**Crystals of space group P-3m1 that contain tin: lattice parameter a, density and formation energy**

The table below lists the lattice parameter a, density and formation energy of 9 crystals of space group P-3m1 that contain tin, all calculated with PBE in CP2K.

```json
[
  {"crystal": "ZnSn2S3", "a (Å)": 3.98, "density (g/cm³)": 4.9, "formation energy (eV/atom)": -0.40},
  {"crystal": "MgSn2Se2S", "a (Å)": 4.15, "density (g/cm³)": 5.0, "formation energy (eV/atom)": -0.65},
  {"crystal": "GeSn", "a (Å)": 4.38, "density (g/cm³)": 5.2, "formation energy (eV/atom)": 0.13},
  {"crystal": "ZnSn2Se3", "a (Å)": 4.14, "density (g/cm³)": 5.9, "formation energy (eV/atom)": -0.39},
  {"crystal": "ZnSn2Te3", "a (Å)": 4.40, "density (g/cm³)": 6.3, "formation energy (eV/atom)": -0.29},
  {"crystal": "MgSnPb4Te6", "a (Å)": 4.57, "density (g/cm³)": 7.1, "formation energy (eV/atom)": -0.49},
  {"crystal": "SnPb2TeSe2", "a (Å)": 4.44, "density (g/cm³)": 7.3, "formation energy (eV/atom)": -0.46},
  {"crystal": "CdSnPb4Te6", "a (Å)": 4.59, "density (g/cm³)": 7.4, "formation energy (eV/atom)": -0.44},
  {"crystal": "NiAuSn2", "a (Å)": 4.22, "density (g/cm³)": 10.0, "formation energy (eV/atom)": -0.18}
]
```

A larger lattice parameter a mostly goes with a higher density here, although the trend is not strict. Not every crystal fits, though. MgSnPb4Te6 has a larger lattice parameter a than NiAuSn2 (4.57 Å against 4.22 Å), yet a lower density (7.1 g/cm³ against 10.0 g/cm³). Not all of these crystals are known to be makeable. Calculations like these cannot show that, and some of the crystals exist only on paper.